**Computed formation energy and band gap in a set of crystals of space group P4/mmm**

The following values of formation energy and band gap were obtained by calculation for 12 crystals of space group P4/mmm. All calculations used HSE06 as implemented in VASP.

| crystal | formation energy (eV/atom) | band gap (eV) |
|---|---|---|
| Ba2ZrHfO6 | -3.52 | 4.84 |
| LaLuAl2O6 | -3.38 | 4.74 |
| SrSc2HfO6 | -2.98 | 2.88 |
| Ba2ZrSnO6 | -2.90 | 4.02 |
| SrCaO2 | -2.87 | 4.92 |
| SrCaGe2O6 | -2.31 | 2.46 |
| SrCdO2 | -1.88 | 1.31 |
| ZrGe2SnO6 | -1.53 | 2.52 |
| Ba3ZnP2O | -1.34 | 1.23 |
| RbMg4As2P | -0.76 | 1.91 |
| NaMg4As2P | -0.66 | 1.38 |
| Co2RuMo | 0.38 | 0.00 |

- Of all entries, SrCaO2 has the largest band gap (4.92 eV) and Co2RuMo the smallest (0.00 eV).
- The data indicate that a lower formation energy is usually found alongside a larger band gap.
- Against the tendency, SrCaO2 shows a larger band gap than LaLuAl2O6 (4.92 eV against 4.74 eV) together with a higher formation energy (-2.87 eV/atom against -3.38 eV/atom).
- Averaged over the 9 crystals that contain oxygen, the band gap is 3.21 eV, against 1.10 eV for the remaining crystals.

Whether each of these crystals can actually be prepared is not established by such calculations. Some are known only as computed structures.